We ran PBEsol calculations in VASP for 8 crystals of space group C2 that contain oxygen. The table shows the resulting volume per atom and band gap. Band gaps calculated with PBEsol are usually smaller than measured ones.

```
crystal,volume per atom (Å³),band gap (eV)
Li7Mn4CoO12,8.3,0.0
Y2NbSbO8,12.2,2.6
Li3Cu5O4,12.3,1.4
Ta2FeCuO7,12.8,0.0
Cu5Au3O4,14.3,0.3
WSi3O8,16.4,1.2
GeO2,19.5,3.6
LaY3Te4O4,20.9,0.0
```

In these crystals, band gap and volume per atom do not appear to be related in any clear way.